## Calculated outward shift of the neighbours, maximum shift of a host atom and density of states near the Fermi level for point defects in crystals that contain carbon

Using Quantum ESPRESSO and PBEsol, I worked out the outward shift of the neighbours, maximum shift of a host atom and density of states near the Fermi level of 6 point defects in crystals that contain carbon. The results are gathered in the table.

```
crystal   crystal structure                                                               defect  mean outward shift of neighbours (Å)  max. shift of a host atom (Å)  DOS within 0.4 eV of the Fermi level (states/eV per atom)
Hf4CN3                Pm-3m                           Hf vacancy (next to 6 N), cell of 31 atoms                                 0.079                            0.1                                                      0.215
VC                rock salt                                          V vacancy, cell of 31 atoms                                −0.011                            0.0                                                      0.489
TaC               rock salt                                          C vacancy, cell of 31 atoms                                 0.042                            0.0                                                      0.323
Zr2HfCN2               P3m1                   Zr vacancy (next to 3 C and 3 N), cell of 23 atoms                                 0.095                            0.1                                                      0.180
Si4GeC3               P-43m                                  Ge-on-Si antisite, cell of 32 atoms                                 0.075                            0.1                                                      0.113
Nb2CN                 P-3m1  N vacancy, +2% biaxial strain in the (0001) plane, cell of 35 atoms                                 0.028                            0.1                                                      0.428
```

Of all the crystals in the table, the V vacancy in VC has the highest density of states near the Fermi level, 0.489 states/eV per atom. The lowest density of states near the Fermi level, 0.113 states/eV per atom, belongs to the Ge-on-Si antisite in Si4GeC3. I see a general tendency for the density of states near the Fermi level to be lower when the outward shift of the neighbours is larger. It is a tendency, not a law. The rule does not hold for the Hf vacancy in Hf4CN3 compared with the Ge-on-Si antisite in Si4GeC3. Its outward shift of the neighbours is larger (0.079 Å versus 0.075 Å), but its density of states near the Fermi level is higher (0.215 states/eV per atom versus 0.113 states/eV per atom).